Below are the elastic constant C44, elastic constant C33 and volume per atom of 14 crystals of space group P3m1. Each value comes from a SevenNet-0 calculation carried out in SevenNet 0.13.0.

| crystal | C44 (GPa) | C33 (GPa) | volume per atom (Å³) |
|---|---|---|---|
| CoNiIrSi6 | 9.8 | 223.2 | 13.958 |
| Co7Ag2Sn2Bi | 10.0 | 161.4 | 14.583 |
| InCoNi | 9.5 | 201.3 | 13.972 |
| NbSi7C8 | 85.9 | 406.1 | 10.927 |
| ZrHfMoN3 | 10.8 | 233.7 | 11.378 |
| ZrSi5Ge3C3 | 19.1 | 220.5 | 16.352 |
| Mn3Ni2PtSb3 | 22.3 | 135.4 | 18.325 |
| Ti2Cr2SiC3 | 76.0 | 313.2 | 10.612 |
| SrCeO3 | 41.5 | 103.2 | 15.722 |
| Si5Ge6C | 34.2 | 144.3 | 20.308 |
| Si3GeSn2 | 2.1 | 85.6 | 25.639 |
| LaScO3 | 42.1 | 96.0 | 14.255 |
| Al2AsP | 31.6 | 140.9 | 22.153 |
| Si3SnC2 | 30.9 | 200.7 | 15.576 |

- At 406.1 GPa, the elastic constant C33 of NbSi7C8 is the highest in the table. At the other end stands Si3GeSn2, whose elastic constant C33 of 85.6 GPa is the lowest.
- On the whole, the elastic constant C33 is lower where the volume per atom is larger, although the rule is not strict.
- ZrSi5Ge3C3 and LaScO3 provide a counterexample. The volume per atom of ZrSi5Ge3C3 is larger (16.352 Å³ against 14.255 Å³), but the elastic constant C33 of ZrSi5Ge3C3 is higher (220.5 GPa against 96.0 GPa).
- The 5 crystals that contain carbon have a mean elastic constant C33 of 257.0 GPa, against 153.4 GPa for the others.